Here we look at 14 crystals with the zinc-blende structure. For each one, the lattice parameter a, density, shear modulus and Debye temperature were computed with PET-OMAD-S+D3(BJ), using UPET, and the results are collected in the table.

| crystal | a (Å) | density (g/cm³) | shear modulus (GPa) | elastic Debye temperature (K) |
|---|---|---|---|---|
| GaP | 5.39 | 4.3 | 46 | 401.6 |
| CdSe | 6.02 | 5.8 | 14 | 170.8 |
| InSb | 6.44 | 5.9 | 21 | 192.0 |
| GaSb | 6.04 | 5.8 | 26 | 234.5 |
| LiBr | 5.70 | 3.1 | 6 | 161.6 |
| BAs | 4.74 | 5.3 | 111 | 630.5 |
| CuCl | 5.23 | 4.6 | 7 | 159.6 |
| InN | 4.96 | 7.0 | 51 | 363.1 |
| GaAs | 5.60 | 5.5 | 38 | 311.5 |
| InAs | 6.03 | 5.8 | 25 | 230.4 |
| CdS | 5.77 | 5.0 | 16 | 205.6 |
| AlSb | 6.09 | 4.4 | 30 | 286.2 |
| BP | 4.49 | 3.1 | 137 | 975.0 |
| BN | 3.59 | 3.6 | 342 | 1785.7 |

In this table, Debye temperature and shear modulus tend to move in the same direction, with a higher Debye temperature in most cases pairing with a higher shear modulus. GaP and InN run against this tendency. GaP has the higher Debye temperature of the two (401.6 K and 363.1 K), while its shear modulus is lower (46 GPa and 51 GPa). In BN 1785.7 K, BP 975.0 K, BAs 630.5 K, a single element is replaced by the next one down its group each time, and the Debye temperature goes down with each replacement.